The 8 crystals of space group P6_3mc below are listed with their minimum direct gaps, computed by r2SCAN+D3(BJ) in VASP. Before the calculations reported here, each structure was relaxed using PBEsol. The column of mean atomic mass is obtained directly from the composition.

```
crystal  mean atomic mass (u)  minimum direct gap (eV)
NaSnN                   51.90                    1.815
ZnS                     48.72                    2.804
SiGeO4                  27.45                    4.773
AlGa2N3                 34.74                    2.987
ZnHgSe2                105.98                    0.291
ZnTe                    96.49                    1.964
CdTe                   120.00                    1.316
MgTe                    75.95                    3.180
```

Crystals with a larger minimum direct gap tend to have a lower mean atomic mass. An exception is MgTe: its minimum direct gap is larger than that of ZnS (3.180 eV against 2.804 eV), yet its mean atomic mass is higher (75.95 u against 48.72 u). SiGeO4 has the largest minimum direct gap in the table, 4.773 eV. The smallest is that of ZnHgSe2, 0.291 eV.